### Table of calculated mean nearest-neighbour distance and work function: films that contain yttrium

Calculations with PBE in VASP were carried out for 12 films that contain yttrium. The resulting mean nearest-neighbour distance and work function are summarized in the table.

```
crystal           crystal structure                    film  mean nearest-neighbour distance (Å)  work function (eV)
YSc2N3(10-10)                 P-3m1                  11.4 Å                                 2.15                3.62
La2Y3Sc5N10(100)                  –  8 Å, La at the surface                                 2.22                2.48
Y2C(11-20)                        –   7 Å, Y at the surface                                 2.29                2.77
YInN2(110)                   P4/mmm                   9.6 Å                                 2.34                3.70
GdYN2(001)                        –  10 Å, Y at the surface                                 2.34                3.05
YS(001)                   rock salt                   8.3 Å                                 2.68                2.40
YZr2Cu3(110)                      –  7 Å, Zr at the surface                                 2.83                3.75
YAuSn(10-10)                      –  8 Å, Sn at the surface                                 2.88                4.48
YAu(110)                  CsCl type                  10.2 Å                                 3.00                3.33
YTlGe(010)                     Cmcm                   5.2 Å                                 3.04                3.68
LaY2Te3(001)                      –  10 Å, Y at the surface                                 3.08                3.10
LaY(10-10)                     R-3m                   7.4 Å                                 3.47                3.02
```

For the crystals considered here, mean nearest-neighbour distance and work function vary largely independently of each other. The 3 crystals that contain lanthanum have a mean work function of 2.87 eV, compared with 3.42 eV for the remaining crystals.